## Computed volume per atom and density in crystals of space group P6_3/mmc

In this table you will find 7 crystals of space group P6_3/mmc. I computed their volume per atom and density with PBE, running VASP 6.6.1.

| crystal | volume per atom (Å³) | density (g/cm³) |
|---|---|---|
| V4InC3 | 11.1 | 6.607 |
| Ti2Mo2SiC3 | 11.7 | 6.252 |
| V2GaP | 14.8 | 5.681 |
| Zr2GaFe3 | 14.9 | 7.810 |
| ScZn3 | 16.6 | 6.014 |
| MgScGe | 19.2 | 4.084 |
| Na2CdSn | 28.2 | 4.082 |

If I compare two crystals from the table, the one with the higher density more often than not has the smaller volume per atom. Compare Zr2GaFe3 and Ti2Mo2SiC3. The density is 7.810 g/cm³ for Zr2GaFe3 and 6.252 g/cm³ for Ti2Mo2SiC3, the volume per atom 14.9 Å³ and 11.7 Å³. Here the crystal with the higher density has the larger volume per atom, contrary to the trend. Why is Zr2GaFe3 the denser one despite its larger volume per atom? Its mean atomic mass of 69.95 u exceeds the 43.97 u of Ti2Mo2SiC3, and that outweighs the extra volume. For MgScGe and Na2CdSn the density is nearly the same, 4.084 g/cm³ and 4.082 g/cm³, whereas the volume per atom is clearly different, 19.2 Å³ and 28.2 Å³. If we sort the table by density, Na2CdSn comes at one end with 4.082 g/cm³ and Zr2GaFe3 at the other with 7.810 g/cm³.